**Crystals of three elements: formation energy, bulk modulus and volume per atom**

Listed are 11 crystals of three elements with their formation energy, bulk modulus and volume per atom, as calculated with PBEsol in VASP 6.6.1.

```
crystal            formation energy (eV/atom)  bulk modulus (GPa)  volume per atom (Å³)
Ti3CN2 (P-3m1)                          -1.63                 288                   9.5
KCdBi (P4/nmm)                          -0.32                  22                  33.0
SrCd3F8 (Pm-3m)                         -2.60                  99                  13.8
NbWSi (P-62m)                           -0.49                 246                  15.2
LuAl3O6 (R3)                            -3.25                 201                   9.5
Al3Ga5Au4 (P-43m)                       -0.33                  93                  18.3
Al4AsP3 (I-42m)                         -0.54                  83                  21.0
Sn2TeS3 (R-3m)                          -0.32                  38                  25.5
Sc4C3N (Pm-3m)                          -0.64                 174                  12.1
AlIn3P4 (P-4m2)                         -0.29                  71                  24.0
ZnCdSe2 (R3m)                           -0.59                  57                  25.2
```

In most cases, the formation energy increases as the volume per atom does. Against this tendency, ZnCdSe2 has a larger volume per atom than Al3Ga5Au4 (25.2 Å³ against 18.3 Å³) and still a lower formation energy (-0.59 eV/atom against -0.33 eV/atom). AlIn3P4 has the highest formation energy in the table, -0.29 eV/atom. The lowest formation energy, -3.25 eV/atom, belongs to LuAl3O6.